Films that contain scandium: mean nearest-neighbour distance and density of states near the Fermi level

Listed here are 9 films that contain scandium with their mean nearest-neighbour distance and density of states near the Fermi level, calculated with PBE in GPAW.

```json
[
  {"crystal": "ScBe3B2(111)", "crystal structure": "–", "film": "11 Å, Sc at the surface", "mean nearest-neighbour distance (Å)": 2.021, "DOS within 0.2 eV of the Fermi level (states/eV per atom)": 0.38},
  {"crystal": "ScNbRu2(110)", "crystal structure": "–", "film": "9 Å, Nb at the surface", "mean nearest-neighbour distance (Å)": 2.653, "DOS within 0.2 eV of the Fermi level (states/eV per atom)": 0.78},
  {"crystal": "ScZnAlPd(110)", "crystal structure": "F-43m", "film": "11.3 Å", "mean nearest-neighbour distance (Å)": 2.678, "DOS within 0.2 eV of the Fermi level (states/eV per atom)": 0.53},
  {"crystal": "Sc2Te2Se(11-20)", "crystal structure": "P-6m2", "film": "6.5 Å", "mean nearest-neighbour distance (Å)": 2.713, "DOS within 0.2 eV of the Fermi level (states/eV per atom)": 0.38},
  {"crystal": "ScGe(010)", "crystal structure": "Cmcm", "film": "5.1 Å", "mean nearest-neighbour distance (Å)": 2.769, "DOS within 0.2 eV of the Fermi level (states/eV per atom)": 0.80},
  {"crystal": "ScPt3(111)", "crystal structure": "Cu3Au type", "film": "9.2 Å", "mean nearest-neighbour distance (Å)": 2.784, "DOS within 0.2 eV of the Fermi level (states/eV per atom)": 0.96},
  {"crystal": "ScSb(001)", "crystal structure": "rock salt", "film": "8.8 Å", "mean nearest-neighbour distance (Å)": 2.887, "DOS within 0.2 eV of the Fermi level (states/eV per atom)": 0.19},
  {"crystal": "LuScSb2(001)", "crystal structure": "–", "film": "12 Å, Lu at the surface", "mean nearest-neighbour distance (Å)": 2.949, "DOS within 0.2 eV of the Fermi level (states/eV per atom)": 0.19},
  {"crystal": "ScHf3(10-10)", "crystal structure": "–", "film": "11 Å, Sc at the surface", "mean nearest-neighbour distance (Å)": 3.089, "DOS within 0.2 eV of the Fermi level (states/eV per atom)": 1.10}
]
```

We find no clear link between the mean nearest-neighbour distance and the density of states near the Fermi level here.